For 11 crystals that contain iron, SIESTA calculations at the PW91 level give the volume per atom, formation energy and maximum atomic spin moment shown below. Mean atomic mass comes from the formula, not from the calculations.

| crystal | structure | mean atomic mass (u) | volume per atom (Å³) | formation energy (eV/atom) | max. spin moment of an atom (μB) |
|---|---|---|---|---|---|
| Fe2Ni | CdI2 type | 56.79 | 11.548 | 0.0267 | 2.61 |
| FeNi | R-3m | 57.27 | 11.326 | -0.0134 | 2.61 |
| Fe2Ni | I4/mmm | 56.79 | 11.566 | -0.0346 | 2.63 |
| FeCo | C2/m | 57.39 | 11.560 | -0.0434 | 2.72 |
| FeNi3 | Cmmm | 57.98 | 11.064 | -0.0461 | 2.77 |
| FeCo | CsCl type | 57.39 | 11.594 | -0.0930 | 2.87 |
| Sr3CdFe2O6 | C2/m | 48.58 | 14.516 | -2.0643 | 3.10 |
| Fe2TeSe | P-3m1 | 79.57 | 18.444 | 0.0871 | 3.16 |
| FePd | CsCl type | 81.13 | 14.220 | 0.0219 | 3.22 |
| FePt3 | Cu3Au type | 160.27 | 15.030 | -0.2246 | 3.31 |
| MnFePt2 | Pmmm | 125.24 | 14.407 | -0.4058 | 3.83 |

By and large, the crystals with the larger volume per atom are also those with the larger maximum atomic spin moment. Fe2TeSe and MnFePt2 break the pattern. The volume per atom of Fe2TeSe is larger (18.444 Å³ against 14.407 Å³), but its maximum atomic spin moment is smaller (3.16 μB against 3.83 μB).

With almost equal volumes per atom, 14.516 Å³ and 14.407 Å³, Sr3CdFe2O6 and MnFePt2 still differ clearly in maximum atomic spin moment: 3.10 μB against 3.83 μB. The 4 entries that contain nickel average 11.376 Å³ in volume per atom, against 14.253 Å³ for all other entries.